# Computed density of states near the Fermi level and work function for films that contain aluminium

Values for density of states near the Fermi level and work function of 7 films that contain aluminium come from PBEsol calculations run in Quantum ESPRESSO 7.5.

| crystal | crystal structure | film | DOS within 0.2 eV of the Fermi level (states/eV per atom) | work function (eV) |
|---|---|---|---|---|
| TiAl2(010) | – | 12 Å, Al at the surface | 0.462 | 4.34 |
| AlIr(110) | CsCl type | 4.2 Å | 0.735 | 5.07 |
| AlWN2(11-20) | P3m1 | 4.5 Å | 0.250 | 3.48 |
| TiTaAl4(010) | Amm2 | 7.8 Å | 0.510 | 4.41 |
| MgAl4(010) | P-1 | 9.4 Å | 0.474 | 4.09 |
| Al4NiRu(11-20) | R-3m | 8.1 Å | 0.469 | 4.53 |
| Al5Ru3Ge(10-10) | – | 15 Å, Ge at the surface | 0.600 | 4.61 |

A larger work function usually goes with a higher density of states near the Fermi level. TiAl2(010) breaks the pattern relative to MgAl4(010), with a larger work function (4.34 eV vs 4.09 eV) but a lower density of states near the Fermi level (0.462 states/eV per atom vs 0.474 states/eV per atom). AlIr(110) has the highest density of states near the Fermi level (0.735 states/eV per atom), AlWN2(11-20) the lowest (0.250 states/eV per atom).